Calculated density and mean nearest-neighbour distance are given for 16 crystals of space group Cmmm that contain ruthenium. The calculations were done with PBE in VASP. The mean atomic mass was not calculated here. It is given by the chemical formula alone.

```
crystal,density (g/cm³),mean nearest-neighbour distance (Å),mean atomic mass (u)
TiRuO4,5.452,1.9734,35.49
CoRu3Si8,5.661,2.3782,48.90
RuSO,5.977,2.1053,49.71
Ru3WO8,7.796,1.9472,51.25
Al8Cu6IrRu,6.864,2.5804,55.65
TaRuO4,8.305,2.0109,57.67
RuWO4,8.693,1.9772,58.15
CoPtRuSi6,6.560,2.3922,58.18
Ta3RuO8,9.064,2.0169,64.33
Ir3RuO8,10.248,1.9750,67.14
RuGeSe4,6.002,2.5043,81.60
Al2GaPtRu2,10.348,2.5900,86.82
RuSnSe4,6.010,2.5363,89.28
TiNb3Ru4,9.751,2.6819,91.36
RuPbSe4,6.401,2.5482,104.03
NiPtRu2,13.862,2.6484,113.98
```

- The mean nearest-neighbour distance ranges from 1.9472 Å for Ru3WO8 to 2.6819 Å for TiNb3Ru4.
- Crystals with a higher mean atomic mass mostly have a larger mean nearest-neighbour distance as well. This is a tendency, not a strict rule.
- One exception is Ir3RuO8 compared with CoRu3Si8: Ir3RuO8 has the higher mean atomic mass of the two (67.14 u against 48.90 u), yet its mean nearest-neighbour distance is smaller (1.9750 Å against 2.3782 Å).
- Compare RuWO4 and CoPtRuSi6. Their mean atomic mass is close (58.15 u, 58.18 u). Their mean nearest-neighbour distance clearly differs (1.9772 Å, 2.3922 Å).

PBE usually gives volumes slightly larger than measured. Densities are therefore slightly too low.